# Crystals that contain aluminium: mean nearest-neighbour distance and density

Here we look at 9 crystals that contain aluminium. The table shows their mean nearest-neighbour distance and density. We calculated these values with PBEsol, using Quantum ESPRESSO 7.5. The mean atomic mass is not a calculated result. It follows directly from the chemical formula.

| crystal | structure | mean nearest-neighbour distance (Å) | density (g/cm³) | mean atomic mass (u) |
|---|---|---|---|---|
| AlCu | CsCl type | 2.56 | 5.84 | 45.26 |
| Al2Ga3InAs6 | P3m1 | 2.46 | 4.84 | 68.96 |
| AlGa2As2N | I-4m2 | 2.25 | 4.97 | 55.05 |
| ScAl3O6 | Cm | 1.87 | 3.82 | 22.19 |
| AlGa3As2P2 | Cmm2 | 2.39 | 4.35 | 55.99 |
| AlB2As3 | P3m1 | 2.15 | 4.63 | 45.56 |
| AlCu2Ag | Imm2 | 2.60 | 8.13 | 65.49 |
| Al4GaAs3P2 | I-4m2 | 2.41 | 3.53 | 46.44 |
| TiAl | P-3m1 | 2.77 | 3.79 | 37.42 |

Let us start with the mean nearest-neighbour distance. TiAl has the largest mean nearest-neighbour distance in the table, at 2.77 Å. ScAl3O6 has the smallest, at 1.87 Å. Next, compare the mean atomic mass with the mean nearest-neighbour distance. In this table, the two show no clear relation.

Calculations like these cannot tell us whether every one of these crystals can be made. Some of them exist only on paper.